The maximum atomic spin moment and volume per atom of 6 crystals of space group P6_3/mmc that contain arsenic were computed at the PBEsol level with VASP. The table below collects the results.

```json
[
  {"crystal": "FeAs", "max. spin moment of an atom (μB)": 1.54, "volume per atom (Å³)": 16.5},
  {"crystal": "TiAs", "max. spin moment of an atom (μB)": 0.22, "volume per atom (Å³)": 16.8},
  {"crystal": "CeNiAs", "max. spin moment of an atom (μB)": 0.60, "volume per atom (Å³)": 18.5},
  {"crystal": "CePdAs", "max. spin moment of an atom (μB)": 0.81, "volume per atom (Å³)": 20.5},
  {"crystal": "EuAgAs", "max. spin moment of an atom (μB)": 6.58, "volume per atom (Å³)": 22.3},
  {"crystal": "GdAs", "max. spin moment of an atom (μB)": 6.80, "volume per atom (Å³)": 30.3}
]
```

The largest volume per atom was found for GdAs, at 30.3 Å³. The smallest volume per atom belonged to FeAs, at 16.5 Å³. As a tendency, the volume per atom was larger for crystals with a larger maximum atomic spin moment. FeAs and CeNiAs did not follow this tendency. FeAs had the larger maximum atomic spin moment of the two (1.54 μB against 0.60 μB), but its volume per atom of 16.5 Å³ was smaller than the 18.5 Å³ of CeNiAs.